**Gap between filled and empty levels and maximum shift of a host atom of point defects in crystals that contain oxygen**

Here we compare 8 point defects in crystals that contain oxygen. For each, the table gives the gap between filled and empty levels and maximum shift of a host atom. These were calculated with r2SCAN, using VASP 6.6.1.

```
crystal,crystal structure,defect,gap between filled and empty levels (eV),max. shift of a host atom (Å)
Zn2Ni3O8,P6_3mc,"Zn vacancy (4-fold site), cell of 25 atoms",0.05,0.0
ThSeO,P4/nmm,"H interstitial, cell of 25 atoms",0.00,0.0
BaTiO3,Amm2,"Ba vacancy, −2.4% biaxial strain in the (001) plane, cell of 29 atoms",0.00,0.1
MgCr2O4,I4_1/amd,"Mg vacancy, cell of 27 atoms",0.00,0.1
ZrTi2Pb3O9,Pm,"Zr-on-Ti antisite (5-fold site), cell of 30 atoms",2.65,0.1
Li2TiO3,C2/c,"Li-on-Ti antisite, cell of 36 atoms",0.13,0.1
TiZn2O4,P4_322,"H interstitial, cell of 29 atoms",0.32,0.3
HfGe2SnO8,I-4,"Hf-on-Ge antisite (site 1 of 2), cell of 24 atoms",3.48,0.4
```

Crystals with a larger gap between filled and empty levels mostly have a larger maximum shift of a host atom as well. This is a tendency, not a strict rule. The Zn vacancy in Zn2Ni3O8 and the Ba vacancy in BaTiO3 do not fit the tendency. The Zn vacancy in Zn2Ni3O8 has a larger gap between filled and empty levels (0.05 eV, against 0.00 eV for the Ba vacancy in BaTiO3). Its maximum shift of a host atom is smaller all the same (0.0 Å, against 0.1 Å).